# Computed formation energy and minimum direct gap for crystals of space group Imm2 that contain selenium

For this sheet I ran PBEsol calculations in VASP 6.6.1 on 11 crystals of space group Imm2 that contain selenium. The table gives the resulting formation energy and minimum direct gap. The column of mean atomic mass needs no calculation, since the formula determines it.

| crystal | formation energy (eV/atom) | minimum direct gap (eV) | mean atomic mass (u) |
|---|---|---|---|
| Mg5TeSe2S2 | -1.1970 | 1.8 | 47.1 |
| Zn3SeS2 | -0.7592 | 1.7 | 56.5 |
| Mg2Cd3SeS4 | -0.8685 | 0.8 | 59.3 |
| Mg2HgSeS2 | -0.9592 | 1.3 | 65.4 |
| Sn2SeS3 | -0.4059 | 0.6 | 68.8 |
| Cd5SeS4 | -0.6048 | 0.8 | 76.9 |
| Sc2GeTe2Se2 | -0.9792 | 0.2 | 82.2 |
| Mg2Pb3SeS4 | -0.8243 | 1.0 | 87.7 |
| Cd5TeSe2S2 | -0.5328 | 0.3 | 91.2 |
| Cd4HgTe4Se | -0.3477 | 0.2 | 124.0 |
| Hg3Pb2Te4Se | -0.1435 | 0.6 | 160.6 |

The formation energy ranges from -1.1970 eV/atom for Mg5TeSe2S2 up to -0.1435 eV/atom for Hg3Pb2Te4Se. Crystals with a higher formation energy mostly have a higher mean atomic mass as well. The tendency does not hold for Zn3SeS2 and Sc2GeTe2Se2: although the formation energy of Zn3SeS2 (-0.7592 eV/atom) is higher than that of Sc2GeTe2Se2 (-0.9792 eV/atom), the mean atomic mass of Zn3SeS2 (56.5 u) is lower than that of Sc2GeTe2Se2 (82.2 u). The same happens for Sn2SeS3 and Mg2Pb3SeS4. Of the two, Sn2SeS3 has the higher formation energy (-0.4059 eV/atom, compared with -0.8243 eV/atom for Mg2Pb3SeS4), and still its mean atomic mass, 68.8 u, is lower than the 87.7 u I get for Mg2Pb3SeS4. The mean formation energy is -0.9623 eV/atom among the 4 crystals that contain magnesium and -0.5390 eV/atom among the others.